## Crystals of space group C222 that contain silicon: mean nearest-neighbour distance and lattice parameter b

Here are 9 crystals of space group C222 that contain silicon with their mean nearest-neighbour distance and lattice parameter b. These values come from PBE calculations run in CP2K.

| crystal | mean nearest-neighbour distance (Å) | b (Å) |
|---|---|---|
| Hf3NbSi8 | 2.6061 | 8.830 |
| Hf3TaSi8 | 2.6037 | 8.826 |
| ZrTi2NbSi6Ge2 | 2.6077 | 8.775 |
| Hf3VSi8 | 2.5762 | 8.761 |
| TiTaV2Si8 | 2.5074 | 8.525 |
| Ti2VMoSi8 | 2.5057 | 8.519 |
| Ti2NiSi3 | 2.5175 | 8.151 |
| W2MoSi6 | 2.5718 | 7.989 |
| WMo2Si6 | 2.5685 | 7.988 |

As a rough rule, crystals with a larger lattice parameter b here also tend to have a larger mean nearest-neighbour distance, though not in every case. TiTaV2Si8 and W2MoSi6 go against the trend. The lattice parameter b is larger for TiTaV2Si8 (8.525 Å versus 7.989 Å), but the mean nearest-neighbour distance of TiTaV2Si8 (2.5074 Å) is smaller than that of W2MoSi6 (2.5718 Å). If you sort by mean nearest-neighbour distance, ZrTi2NbSi6Ge2 comes out on top with 2.6077 Å and Ti2VMoSi8 at the bottom with 2.5057 Å.